## Cobalt vacancies in crystals that contain oxygen, computed outward shift of the neighbours and maximum shift of a host atom

For 10 cobalt vacancies in crystals that contain oxygen, outward shift of the neighbours and maximum shift of a host atom were computed. The method was PET-OMat-S, and the program was UPET. The table shows the results.

| crystal | crystal structure | defect | mean outward shift of neighbours (Å) | max. shift of a host atom (Å) |
|---|---|---|---|---|
| Co3O4 | Fd-3m | Co vacancy (4-fold site), cell of 27 atoms | 0.062 | 0.06 |
| MgCo4O8 | R3m | Co vacancy (4-fold site), cell of 25 atoms | 0.092 | 0.15 |
| CoPtO2 | R-3m | Co vacancy, cell of 27 atoms | 0.093 | 0.09 |
| LaCoO3 | R-3c | Co vacancy, cell of 39 atoms | 0.094 | 0.20 |
| Al2CoO4 | spinel | Co vacancy, cell of 27 atoms | 0.098 | 0.11 |
| CoPdO2 | R-3m | Co vacancy, cell of 27 atoms | 0.108 | 0.11 |
| CoCO3 | R-3c | Co vacancy, cell of 39 atoms | 0.185 | 0.24 |
| BaCoO3 | P6_3/mmc | Co vacancy, cell of 29 atoms | 0.196 | 0.22 |
| NaCoO2 | R-3m | Co vacancy, cell of 27 atoms | 0.218 | 0.23 |
| MgCoO2 | Pmn2_1 | Co vacancy, cell of 31 atoms | 0.340 | 0.49 |

- The maximum shift of a host atom is largest for the Co vacancy in MgCoO2 (0.49 Å) and smallest for the Co vacancy in Co3O4 (0.06 Å).
- Sorted by maximum shift of a host atom, the crystals show a mostly rising outward shift of the neighbours. A crystal with a larger maximum shift of a host atom usually has a larger outward shift of the neighbours.
- The Co vacancy in LaCoO3 does not follow this. Its maximum shift of a host atom is larger than that of the Co vacancy in CoPdO2, 0.20 Å against 0.11 Å. Yet its outward shift of the neighbours is smaller: 0.094 Å against 0.108 Å.